## Films with (010) faces: surface energy and mean nearest-neighbour distance

The table below lists the surface energy and mean nearest-neighbour distance of 11 films with (010) faces, calculated with EAM in LAMMPS.

```
crystal        crystal structure    film  surface energy (J/m²)  mean nearest-neighbour distance (Å)
Fe3Ni2(010)                 Fmmm   7.5 Å                  1.619                                2.426
FeCo(010)                   Imma   7.9 Å                  1.762                                2.431
Fe2CoNi(010)                  Cm   6.3 Å                  1.934                                2.465
Co4Pd(010)                  Immm   3.5 Å                  2.035                                2.496
Cu3AgPt2(010)               Amm2   5.5 Å                  1.838                                2.539
Al2Cu(010)                  Cmcm  11.7 Å                  1.337                                2.630
W3Mo2(010)                  Fmmm   4.4 Å                  2.397                                2.697
Ta2WMo2(010)                Fmmm   4.6 Å                  2.172                                2.709
Ta2WMo(010)                 Immm   4.6 Å                  2.182                                2.717
W5Mo(010)                   Cmmm   9.0 Å                  2.500                                2.718
TaWMo(010)                  Fmm2  11.3 Å                  2.252                                2.739
```

As a rule, though not without exception, a crystal with a larger mean nearest-neighbour distance also has a higher surface energy. The trend does not hold for every pair. Al2Cu(010) has the larger mean nearest-neighbour distance (2.630 Å against 2.465 Å), yet its surface energy is lower than that of Fe2CoNi(010) (1.337 J/m² against 1.934 J/m²).